Calculated values of effective electron mass, mean nearest-neighbour distance and minimum direct gap across crystals of two elements

For 11 crystals of two elements, we report the effective electron mass, mean nearest-neighbour distance and minimum direct gap as obtained from calculations with rSCAN, run in GPAW.

<table>
<tr><th>crystal</th><th>electron mass (mₑ)</th><th>mean nearest-neighbour distance (Å)</th><th>minimum direct gap (eV)</th></tr>
<tr><td>GeS2 (I-42d)</td><td>1.0</td><td>2.227</td><td>3.1</td></tr>
<tr><td>MgS2 (Pa-3)</td><td>0.8</td><td>2.258</td><td>2.9</td></tr>
<tr><td>SiS2 (I-42d)</td><td>0.5</td><td>2.138</td><td>3.7</td></tr>
<tr><td>RbH (rock salt)</td><td>0.5</td><td>2.990</td><td>3.2</td></tr>
<tr><td>Li3P (Fm-3m)</td><td>0.4</td><td>2.575</td><td>3.8</td></tr>
<tr><td>AlN (rock salt)</td><td>0.4</td><td>2.019</td><td>6.5</td></tr>
<tr><td>Rb2S (antifluorite)</td><td>0.4</td><td>3.362</td><td>2.7</td></tr>
<tr><td>GeTe (R3m)</td><td>0.2</td><td>2.808</td><td>0.9</td></tr>
<tr><td>CuI (zinc blende)</td><td>0.2</td><td>2.620</td><td>1.6</td></tr>
<tr><td>ZnTe (zinc blende)</td><td>0.1</td><td>2.641</td><td>1.8</td></tr>
<tr><td>Na3Sb (P6_3/mmc)</td><td>0.1</td><td>3.127</td><td>0.8</td></tr>
</table>

As a rule, though not without exceptions, the crystals whose minimum direct gap is larger are those whose mean nearest-neighbour distance is smaller. One departure from this trend is RbH: its minimum direct gap of 3.2 eV is larger than that of CuI (1.6 eV), yet its mean nearest-neighbour distance, 2.990 Å, is larger than the 2.620 Å of CuI. A further exception is Rb2S, which has a larger minimum direct gap than GeTe (2.7 eV against 0.9 eV), yet its mean nearest-neighbour distance, at 3.362 Å, is larger than that of GeTe, which is 2.808 Å. The mean nearest-neighbour distance ranges from 2.019 Å for AlN up to 3.362 Å for Rb2S.